**Table of density and mean nearest-neighbour distance for crystals that contain indium**

Ran 9 crystals that contain indium in UPET 0.3.1 with PET-OMat-S. The table lists the resulting density and mean nearest-neighbour distance. Not computed: mean atomic mass. It is fixed by the formula.

| crystal | mean atomic mass (u) | density (g/cm³) | mean nearest-neighbour distance (Å) |
|---|---|---|---|
| In2Pt (I4/mcm) | 141.6 | 11.129 | 2.86 |
| Li2AlInTe4 (I-4) | 83.3 | 4.270 | 2.71 |
| In4Sb3N (P3m1) | 104.8 | 5.573 | 2.62 |
| In2NiCu2Pd (P-6m2) | 87.0 | 9.221 | 2.59 |
| In7AsP6 (Imm2) | 76.0 | 4.697 | 2.59 |
| GaInAs2 (Pmn2_1) | 83.6 | 5.217 | 2.53 |
| Al3Ga4InSbAs7 (Pm) | 70.1 | 4.618 | 2.50 |
| YIn2N3 (Immm) | 60.1 | 7.324 | 2.35 |
| Y2Sc3Al2InN8 (Pmm2) | 37.1 | 5.188 | 2.20 |

Mean nearest-neighbour distance runs from 2.20 Å for Y2Sc3Al2InN8 up to 2.86 Å for In2Pt. Crystals with a higher mean atomic mass mostly have a larger mean nearest-neighbour distance too. Not without exceptions. Compare In2NiCu2Pd and Li2AlInTe4. In2NiCu2Pd has the higher mean atomic mass, 87.0 u against 83.3 u. But its mean nearest-neighbour distance is smaller, 2.59 Å against 2.71 Å.